## Calculated elastic constant C11, lattice parameter a and Poisson's ratio of crystals of space group P-43m that contain arsenic

For this exercise we take 6 crystals of space group P-43m that contain arsenic and tabulate their elastic constant C11, lattice parameter a and Poisson's ratio, values that were calculated with GFN1-xTB using tblite.

| crystal | C11 (GPa) | a (Å) | Poisson's ratio |
|---|---|---|---|
| Ga3BAs4 | 103 | 5.518 | 0.300 |
| Al4AsP3 | 101 | 5.555 | 0.281 |
| Al4As3P | 94 | 5.565 | 0.306 |
| In4AsN3 | 93 | 5.377 | 0.395 |
| Ga3InAs4 | 84 | 5.793 | 0.328 |
| In4AsP3 | 84 | 5.994 | 0.347 |

If we order the crystals by Poisson's ratio, the elastic constant C11 mostly decreases along the list, so a higher Poisson's ratio tends to come with a lower elastic constant C11. In4AsN3 and Ga3InAs4 go against this tendency. In4AsN3 has the higher Poisson's ratio (0.395 against 0.328), yet its elastic constant C11 is higher: 93 GPa against 84 GPa. The Poisson's ratio ranges from 0.281 for Al4AsP3 up to 0.395 for In4AsN3.